## Table of band gap, mean nearest-neighbour distance, formation energy and effective electron mass: crystals of space group Cm that contain sulfur

The band gap, mean nearest-neighbour distance, formation energy and effective electron mass below were calculated for 12 crystals of space group Cm that contain sulfur with WC, using SIESTA 5.4.2.

```json
[
  {"crystal": "MgZn2CdSeS3", "band gap (eV)": 1.837, "mean nearest-neighbour distance (Å)": 2.3862, "formation energy (eV/atom)": -0.9284, "electron mass (mₑ)": 0.163},
  {"crystal": "Zn4Hg4Se3S5", "band gap (eV)": 0.621, "mean nearest-neighbour distance (Å)": 2.3921, "formation energy (eV/atom)": -0.5569, "electron mass (mₑ)": 0.074},
  {"crystal": "ZnCd2HgS4", "band gap (eV)": 1.020, "mean nearest-neighbour distance (Å)": 2.4063, "formation energy (eV/atom)": -0.6748, "electron mass (mₑ)": 0.109},
  {"crystal": "Mg2ZnCdSeS3", "band gap (eV)": 2.086, "mean nearest-neighbour distance (Å)": 2.4086, "formation energy (eV/atom)": -1.0855, "electron mass (mₑ)": 0.187},
  {"crystal": "Mg3CdS4", "band gap (eV)": 2.590, "mean nearest-neighbour distance (Å)": 2.4756, "formation energy (eV/atom)": -1.2533, "electron mass (mₑ)": 0.217},
  {"crystal": "Mg5SeS4", "band gap (eV)": 2.845, "mean nearest-neighbour distance (Å)": 2.4780, "formation energy (eV/atom)": -1.4187, "electron mass (mₑ)": 0.229},
  {"crystal": "Zn7Te5SeS", "band gap (eV)": 1.125, "mean nearest-neighbour distance (Å)": 2.4978, "formation energy (eV/atom)": -0.3869, "electron mass (mₑ)": 0.101},
  {"crystal": "Mg3CdSe2S2", "band gap (eV)": 2.171, "mean nearest-neighbour distance (Å)": 2.5076, "formation energy (eV/atom)": -1.1658, "electron mass (mₑ)": 0.193},
  {"crystal": "Cd5SeS4", "band gap (eV)": 0.968, "mean nearest-neighbour distance (Å)": 2.5389, "formation energy (eV/atom)": -0.6351, "electron mass (mₑ)": 0.103},
  {"crystal": "Mg7Te5SeS", "band gap (eV)": 2.138, "mean nearest-neighbour distance (Å)": 2.6611, "formation energy (eV/atom)": -0.9696, "electron mass (mₑ)": 0.192},
  {"crystal": "Cd7Te5SeS", "band gap (eV)": 0.525, "mean nearest-neighbour distance (Å)": 2.6804, "formation energy (eV/atom)": -0.3355, "electron mass (mₑ)": 0.060},
  {"crystal": "Mg3Pb3Se2S4", "band gap (eV)": 1.020, "mean nearest-neighbour distance (Å)": 2.7379, "formation energy (eV/atom)": -1.0361, "electron mass (mₑ)": 0.304}
]
```

As effective electron mass rises, formation energy mostly falls. Compare Mg3Pb3Se2S4 with Mg3CdS4. With 0.304 mₑ, Mg3Pb3Se2S4 has the larger effective electron mass (against 0.217 mₑ), yet its formation energy of -1.0361 eV/atom is higher than the -1.2533 eV/atom of Mg3CdS4. Averaged over the 7 crystals that contain magnesium, the formation energy is -1.1225 eV/atom. Over the remaining crystals it is -0.5178 eV/atom.